The table below lists the effective electron mass, formation energy and density of 8 crystals of four elements. All values were calculated with PBEsol in VASP.

| crystal | structure | electron mass (mₑ) | formation energy (eV/atom) | density (g/cm³) |
|---|---|---|---|---|
| Na2Mg2SbAs | Pccm | 0.1 | -0.557 | 3.24 |
| LiInCd2Se4 | I-42m | 0.1 | -0.701 | 5.08 |
| YScInN3 | Pmmm | 0.3 | -1.226 | 6.31 |
| ScAl4InN6 | P3m1 | 0.4 | -1.219 | 4.10 |
| Sr2MgSn2O7 | P-42_1m | 0.4 | -2.227 | 4.60 |
| Cs2SiAsP | Ima2 | 0.5 | -0.501 | 3.96 |
| K6ZnCdH10 | I-42m | 0.6 | -0.222 | 2.23 |
| ZrHf2SiO8 | Amm2 | 1.2 | -3.221 | 7.89 |

Across most of the table, the crystals with a higher formation energy are the ones with a lower density. One exception is LiInCd2Se4 compared with ScAl4InN6: its formation energy is higher, -0.701 eV/atom against -1.219 eV/atom, but its density of 5.08 g/cm³ is higher than the 4.10 g/cm³ of ScAl4InN6. The highest density in the table belongs to ZrHf2SiO8 (7.89 g/cm³), and the lowest to K6ZnCdH10 (2.23 g/cm³).